We calculated mean nearest-neighbour distance and effective electron mass for 11 crystals that contain selenium. All values come from LDA calculations carried out in SIESTA 5.4.2.

```
crystal,structure,mean nearest-neighbour distance (Å),electron mass (mₑ)
Zn5Hg3SeS7,P3m1,2.36,0.08
LiScCo4Se8,F-43m,2.38,0.45
Ga2In2SeS3,Cm,2.39,0.13
Mg5Hg3SeS7,P3m1,2.47,0.14
TiAg4Se4,I-42m,2.50,1.21
W4TeSe5S2,P3m1,2.52,0.41
ZnCd3Se4,Cm,2.52,0.06
Zn5Te4Se,Cm,2.55,0.08
MgSe,wurtzite,2.56,0.19
MgMnTeSe,Pmm2,2.57,1.41
Ba3SeO2,I4/mmm,2.68,0.39
```

Sorting the crystals by effective electron mass does not bring any clear order into their mean nearest-neighbour distances. Of all the entries, Ba3SeO2 reaches the largest mean nearest-neighbour distance and Zn5Hg3SeS7 the smallest, with 2.68 Å and 2.36 Å respectively.